Below are the minimum optical phonon frequency and Young's modulus of 11 crystals that contain bismuth. All values were calculated with MACE-MPA-0+D3(BJ) in MACE 0.3.16.

\begin{tabular}{lrrr}
\hline
crystal & structure & min. optical phonon at Γ (cm⁻¹) & Young's modulus (GPa) \\
\hline
NaBiO3 & R3c & 120.25 & 119.19 \\
ZrPbBi2O6 & R3 & 70.74 & 49.93 \\
BiSb3Te6 & Pm & 46.19 & 45.80 \\
BiSb3Te4Se2 & Cm & 44.87 & 45.44 \\
Bi2Sb2Te3Se3 & C2/m & 43.98 & 41.65 \\
Bi2Sb2Te5S & Pm & 42.10 & 40.79 \\
BiSbI6 & P312 & 32.40 & 13.03 \\
Bi3AsSe6 & Cm & 29.41 & 40.42 \\
Bi4P2Se3 & P-3m1 & 24.34 & 41.54 \\
BiSb3Te3Se3 & R3m & 22.42 & 44.25 \\
Bi4Te3Se3 & Pm & 14.50 & 33.83 \\
\hline
\end{tabular}

The highest minimum optical phonon frequency belongs to NaBiO3, at 120.25 cm⁻¹, while Bi4Te3Se3 has the lowest, at 14.50 cm⁻¹. Crystals with a higher Young's modulus mostly have a higher minimum optical phonon frequency as well. An exception is BiSb3Te3Se3, whose Young's modulus of 44.25 GPa is higher than that of Bi2Sb2Te5S (40.79 GPa), while its minimum optical phonon frequency, 22.42 cm⁻¹, is lower than that of Bi2Sb2Te5S, 42.10 cm⁻¹. For the 6 crystals that contain selenium, the mean minimum optical phonon frequency comes to 29.92 cm⁻¹. The remaining crystals have a mean of 62.34 cm⁻¹.